Titanium vacancies: density of states near the Fermi level, defect formation energy, maximum shift of a host atom and outward shift of the neighbours

For 10 titanium vacancies we calculated the density of states near the Fermi level, defect formation energy, maximum shift of a host atom and outward shift of the neighbours with PBE, using VASP, and the results are collected in the following table.

```
crystal      crystal structure                                                                 defect  DOS within 0.4 eV of the Fermi level (states/eV per atom)  defect formation energy (eV)  max. shift of a host atom (Å)  mean outward shift of neighbours (Å)
HfTi4N5                   I4/m                                           Ti vacancy, cell of 29 atoms                                                      0.353                         2.610                           0.13                                 0.085
HfTiB2                  P2_1/m                                           Ti vacancy, cell of 31 atoms                                                      0.558                         4.668                           0.10                                 0.059
Ti3IrSi4                Pmc2_1                             Ti vacancy (site 3 of 3), cell of 31 atoms                                                      0.567                         2.026                           0.19                                -0.120
ZrTiN2                    Amm2                             Ti vacancy (site 1 of 3), cell of 23 atoms                                                      0.334                         2.539                           0.13                                 0.104
Ti2TaNbC4                 P2/m                             Ti vacancy (site 2 of 2), cell of 31 atoms                                                      0.273                         6.343                           0.10                                 0.054
Ti3Al2Mo3C4               P3m1                             Ti vacancy (site 1 of 3), cell of 47 atoms                                                      0.466                         5.064                           0.06                                 0.034
TiN                     I4/mmm  Ti vacancy, +3.6% biaxial strain in the (001) plane, cell of 31 atoms                                                      0.453                         3.509                           0.08                                 0.062
ZrTi2H3                   Ama2                             Ti vacancy (site 1 of 2), cell of 23 atoms                                                      0.662                         2.342                           0.21                                -0.135
Ti3Se4                  P6_3/m                                           Ti vacancy, cell of 27 atoms                                                      0.677                         2.399                           0.08                                -0.014
ZrTiAl2Sb2                F222                                           Ti vacancy, cell of 35 atoms                                                      0.539                         2.305                           0.11                                 0.005
```

On the whole, the outward shift of the neighbours goes down as the density of states near the Fermi level goes up: where the density of states near the Fermi level is higher, the outward shift of the neighbours tends to be smaller. The Ti vacancy in HfTi4N5 and the Ti vacancy in Ti2TaNbC4 go against this. Although the Ti vacancy in HfTi4N5 has the higher density of states near the Fermi level of the two, 0.353 states/eV per atom against 0.273 states/eV per atom, its outward shift of the neighbours is larger, 0.085 Å against 0.054 Å.

We treat the defects as neutral and take their energies relative to the pure elements, with which the atoms are exchanged.